# A look at band gaps in crystals that contain oxygen

For 11 crystals that contain oxygen, we calculated the band gaps. The calculations used PBE0 and were carried out in VASP 6.6.1. The crystal structures were relaxed beforehand with PBE. Unlike the other columns, the mean atomic mass is not a calculated value. It is read off the formula.

```
crystal             mean atomic mass (u)  band gap (eV)
Ti2SnO6 (C222)                        34          5.808
Zr3HfO8 (Pmmm)                        48          5.749
Hf3TiO8 (I-42m)                       59          5.748
SnSiO4 (F-43m)                        35          5.415
ScTaO4 (P2_1)                         48          5.375
Ba6HfTiO10 (I-42m)                    67          4.881
HfGeO4 (P-42_1m)                      53          4.799
Ba3HfO5 (I4/mcm)                      74          4.659
Li8PbO6 (R-3)                         24          4.438
TiSnPb2O6 (P4mm)                      68          4.026
Zn3CdO4 (P-43m)                       47          2.541
```

Sorting the crystals by mean atomic mass does not sort them by band gap in any recognisable way. At the top of the band gap scale sits Ti2SnO6, with 5.808 eV. At the bottom sits Zn3CdO4, with 2.541 eV.